Below are 6 crystals of space group P31m with their mean nearest-neighbour distance, lattice parameter c, formation energy and Young's modulus, each calculated with PBE using GPAW 26.7.0.

| crystal | mean nearest-neighbour distance (Å) | c (Å) | formation energy (eV/atom) | Young's modulus (GPa) |
|---|---|---|---|---|
| NaLi2Ga3Se3S3 | 2.594 | 6.51 | -0.79 | 57.2 |
| Si5Sn | 2.402 | 6.59 | 0.10 | 125.6 |
| Si2GePb3C6 | 2.002 | 5.73 | 0.89 | 222.1 |
| Al6As5P | 2.444 | 6.61 | -0.50 | 99.7 |
| Si5SnC6 | 1.918 | 5.21 | -0.05 | 377.0 |
| MgZn5O6 | 1.995 | 5.28 | -1.62 | 114.2 |

As a rule, the mean nearest-neighbour distance is smaller where the Young's modulus is higher, with some exceptions. One exception is Si5Sn, with a Young's modulus of 125.6 GPa and a mean nearest-neighbour distance of 2.402 Å, compared with MgZn5O6, with a Young's modulus of 114.2 GPa and a mean nearest-neighbour distance of 1.995 Å. Its Young's modulus is higher, but its mean nearest-neighbour distance is larger. The Young's modulus is highest for Si5SnC6, with 377.0 GPa, and lowest for NaLi2Ga3Se3S3, with 57.2 GPa.